## Computed gap between filled and empty levels, substitution energy and maximum atomic spin moment of carbon-doped crystals that contain oxygen

All 6 carbon-doped crystals that contain oxygen in the table were run through the unnamed plane-wave code with PBEsol to obtain their gap between filled and empty levels, substitution energy and maximum atomic spin moment.

```
crystal      crystal structure                     defect  gap between filled and empty levels (eV)  substitution energy (eV)  max. spin moment of an atom (μB)
TaNbAl2N4O2                 P1  C-doped, cell of 30 atoms                                      0.57                     4.207                              0.35
ZnAlNO                  Pca2_1  C-doped, cell of 32 atoms                                      0.27                     4.722                              0.39
PbTiO3                    P4mm  C-doped, cell of 30 atoms                                      0.17                     8.109                              0.81
ZrSiO4                I4_1/amd  C-doped, cell of 36 atoms                                      0.95                     8.933                              0.86
SrTiO3                  I4/mcm  C-doped, cell of 40 atoms                                      0.72                     8.741                              0.97
Ca2SnO4                   Pbam  C-doped, cell of 56 atoms                                      0.98                     8.934                              1.15
```

- Set side by side, maximum atomic spin moment and substitution energy mostly move in the same direction, a larger maximum atomic spin moment going with a higher substitution energy.
- An exception is C-doped SrTiO3 against C-doped ZrSiO4. Its maximum atomic spin moment is larger (0.97 μB against 0.86 μB), yet its substitution energy is lower (8.741 eV against 8.933 eV).
- Looking down the substitution energy column, the values run from 4.207 eV for C-doped TaNbAl2N4O2 to 8.934 eV for C-doped Ca2SnO4.

Neutral defects throughout, and the energies assume atoms are exchanged with the pure elements.